We calculated shear modulus and lattice parameter a for 13 crystals of space group R-3m that contain fluorine with PET-MAD-S 1.6+D3(BJ), running UPET 0.3.1. The values follow.

\begin{tabular}{lrr}
\hline
crystal & shear modulus (GPa) & a (Å) \\
\hline
NaYF4 & 38.5 & 3.89 \\
BaSr3F8 & 32.6 & 4.16 \\
LiBiF4 & 19.6 & 4.05 \\
RbYF4 & 28.0 & 3.99 \\
SrCaI2F2 & 9.9 & 4.12 \\
CsYF4 & 25.4 & 4.03 \\
SrPbI2F2 & 7.6 & 4.14 \\
La2SeCl2F2 & 25.6 & 4.21 \\
RbLaF4 & 25.5 & 4.22 \\
NaAsF4 & 20.7 & 3.84 \\
AgBiF4 & 25.8 & 4.09 \\
NaBiF4 & 23.9 & 4.06 \\
CaPbF4 & 30.0 & 4.02 \\
\hline
\end{tabular}

NaYF4 has the highest shear modulus in the table, 38.5 GPa. The lowest belongs to SrPbI2F2, with 7.6 GPa. No clear link between shear modulus and lattice parameter a appears here. Averaged over the 3 crystals that contain strontium, the shear modulus is 16.7 GPa, against 26.3 GPa for the rest.